For 17 crystals of three elements, SevenNet-0 calculations in SevenNet 0.13.0 yield the Debye temperature, Young's modulus and maximum zone-centre phonon frequency without LO shift shown in the table.

\begin{tabular}{lrrr}
\hline
crystal & elastic Debye temperature (K) & Young's modulus (GPa) & max. phonon at Γ, no LO shift (cm⁻¹) \\
\hline
Pd3RuSi8 (Pm-3m) & 183.6 & 30.22 & 288 \\
Ni3PdSi8 (Cmmm) & 227.2 & 37.88 & 328 \\
LiSbSe2 (R-3m) & 212.0 & 44.00 & 217 \\
Mg3HgS4 (P3m1) & 265.9 & 48.93 & 341 \\
Li6Hf2S7 (C2/c) & 321.8 & 62.43 & 364 \\
LaGdO3 (P3m1) & 266.2 & 79.51 & 447 \\
Mn2CdO4 (I4\_1/a) & 360.0 & 92.83 & 604 \\
Li7TiO6 (R3) & 616.4 & 96.30 & 652 \\
Fe2CoPd (P-6m2) & 284.7 & 97.35 & 260 \\
La3LuO6 (R-3) & 323.2 & 110.84 & 541 \\
Al5Co3Ru2 (P-6m2) & 365.6 & 112.80 & 386 \\
B6Sb5As (P3m1) & 351.2 & 117.49 & 585 \\
Sc7GaN8 (Pmm2) & 512.5 & 134.02 & 683 \\
CoNi2Pd (P-6m2) & 366.8 & 166.08 & 297 \\
HfNbO4 (P2\_1/c) & 416.1 & 167.66 & 611 \\
Ni3SeO6 (R3) & 532.1 & 179.72 & 658 \\
W3Mo2C5 (P-6m2) & 504.5 & 371.22 & 750 \\
\hline
\end{tabular}

The Debye temperature ranges from 183.6 K for Pd3RuSi8 up to 616.4 K for Li7TiO6. A higher Young's modulus usually goes with a higher Debye temperature in this set.

Compare CoNi2Pd and Li7TiO6. The Young's modulus of CoNi2Pd is higher, 166.08 GPa against 96.30 GPa, yet its Debye temperature of 366.8 K is lower than the 616.4 K of Li7TiO6. Crystals that contain palladium, 4 in all, average 265.6 K in Debye temperature, against 388.3 K for the remainder.